Results for point defects in crystals that contain sulfur: change in volume per atom and distance to the site's neighbours

Here we look at 14 point defects in crystals that contain sulfur. For each one the table gives change in volume per atom and distance to the site's neighbours, calculated with SevenNet-l3i5+D3(BJ) using SevenNet.

```
crystal,crystal structure,defect,change in volume (%),mean distance to neighbours (Å)
Al4Se3S,P3m1,"Cl-doped, cell of 32 atoms",3.08,2.50
WMo3S8,Pmm2,"Sb-doped, cell of 24 atoms",2.05,2.72
Ga3InSeS3,P3m1,"I-doped, cell of 32 atoms",1.92,2.75
HgS,zinc blende,6.25% Pb,1.69,2.79
ZnS,P6_3mc,"Nb-doped, cell of 32 atoms",1.42,2.41
MoSnS4,P-6m2,25% In,0.30,2.57
Cu6Hg3As4S12,R3,"P-doped, cell of 25 atoms",0.09,2.32
Ga3InS4,P3m1,8.33% Ge,0.06,2.40
ZrHf2S6,P-3m1,"As-doped, cell of 36 atoms",0.03,2.66
WS2,P6_3/mmc,"Cl-doped, cell of 24 atoms",-0.03,2.48
SrCa4S5,R-3m,"Cl-doped, cell of 30 atoms",-0.14,2.94
WSeS,P3m1,8.33% As,-0.15,2.52
PtS2,CdI2 type,11.1% V,-0.25,2.36
Zn3Hg3Te5S,P3m1,11.1% Cu,-0.90,2.57
```

The change in volume per atom is largest for Cl-doped Al4Se3S (3.08 %) and smallest for Zn3Hg3Te5S with 11.1% Cu (−0.90 %). Knowing the change in volume per atom of a crystal here tells us little about its distance to the site's neighbours. The two are not clearly related.